Calculated density and mean nearest-neighbour distance of crystals that contain antimony

The values in the table come from PET-OMat-S calculations in UPET 0.3.1 and give the density and mean nearest-neighbour distance of 9 crystals that contain antimony. The formula fixes the mean atomic mass, so this column does not depend on the calculations.

| crystal | density (g/cm³) | mean nearest-neighbour distance (Å) | mean atomic mass (u) |
|---|---|---|---|
| Al2SbP (P3m1) | 3.4 | 2.472 | 52 |
| WSbP (Cmc2_1) | 10.0 | 2.509 | 112 |
| Al6Sb4AsP (Pm) | 3.8 | 2.548 | 63 |
| In2SbAs (Cm) | 5.4 | 2.731 | 107 |
| ErNiSb (half-Heusler) | 9.2 | 2.732 | 116 |
| AlGaIn2Sb4 (P1) | 5.1 | 2.739 | 102 |
| MgZn5Sb4 (P-42m) | 5.2 | 2.762 | 84 |
| ScVAl2Sb2 (F222) | 5.6 | 2.810 | 66 |
| Cs3Sb2Cl9 (P-3m1) | 3.2 | 2.880 | 69 |

The mean nearest-neighbour distance ranges from 2.472 Å for Al2SbP to 2.880 Å for Cs3Sb2Cl9. Across the table, the mean nearest-neighbour distance gives no clear indication of the density.